## Calculated density and elastic constant C13 of crystals of space group P4/mmm

The table lists the density and elastic constant C13 of 15 crystals of space group P4/mmm. All values were calculated with PET-MAD-S 1.6 in UPET 0.3.1.

```
crystal,density (g/cm³),C13 (GPa)
ZnAgPt2,15.38,151.14
Rb2CuBiCl6,3.72,19.92
Sr2VAlO6,5.27,116.65
NbCu2Pt,11.99,151.82
Cs2LiLaCl6,3.29,10.07
MgZn3Sb2S,4.95,22.85
Sr6SiSN2,3.88,25.19
Ba2ZrSnO6,6.65,78.24
Al5RuW2,8.47,102.49
NaBr2Cl,2.77,0.59
Lu6ZnPbC2,10.69,42.53
Sc2PBr3,3.90,9.79
K2CaIN,2.85,14.26
BaZrIn6,7.31,34.07
MgAl,2.27,31.23
```

In the table, the density ranges from 2.27 g/cm³ for MgAl to 15.38 g/cm³ for ZnAgPt2. So ZnAgPt2 has the highest density and MgAl the lowest density. In most cases, a higher density goes with a higher elastic constant C13. There may be exceptions. An exception is Sc2PBr3. Its density is higher than that of MgAl, at 3.90 g/cm³ against 2.27 g/cm³. Its elastic constant C13 is lower, though, at 9.79 GPa against 31.23 GPa. 3 crystals in the table contain zinc. Their mean density is 10.34 g/cm³. The other crystals have a mean density of 5.20 g/cm³.